Calculated minimum direct gaps for crystals of space group P3m1

This table covers 10 crystals of space group P3m1. Its columns give the minimum direct gaps. The numbers come from PW91 calculations run in Quantum ESPRESSO 7.5. The structures used here were not relaxed with the same method. They were relaxed beforehand with PBEsol. One column is different from the others. The mean atomic mass comes from the formula, not from the calculations.

\begin{tabular}{lrr}
\hline
crystal & mean atomic mass (u) & minimum direct gap (eV) \\
\hline
YAlN2 & 36.0 & 2.5 \\
ScAlInN3 & 38.1 & 2.3 \\
MgZn2S3 & 41.9 & 2.4 \\
InAlN2 & 42.5 & 1.0 \\
Y3Sc2GaN6 & 42.5 & 0.9 \\
AlGaInP3 & 50.7 & 1.1 \\
Zn3CdS4 & 54.6 & 1.6 \\
AlIn3P4 & 61.9 & 1.1 \\
AlIn2AsP2 & 65.6 & 0.7 \\
AlGa5As6 & 68.8 & 0.5 \\
\hline
\end{tabular}

- Let us start with the minimum direct gap. YAlN2 has the largest minimum direct gap in the table, at 2.5 eV. AlGa5As6 has the smallest, at 0.5 eV.
- There is a tendency in the table. Crystals with a higher mean atomic mass generally show a smaller minimum direct gap. It holds for most crystals, but not necessarily for all.
- Not every crystal follows this trend. Compare Zn3CdS4 with InAlN2. Zn3CdS4 has the higher mean atomic mass of the two, 54.6 u against 42.5 u. Yet its minimum direct gap is larger, 1.6 eV against 1.0 eV.
- Let us compare averages. The 3 crystals that contain gallium have a mean minimum direct gap of 0.8 eV. The rest have a mean minimum direct gap of 1.7 eV.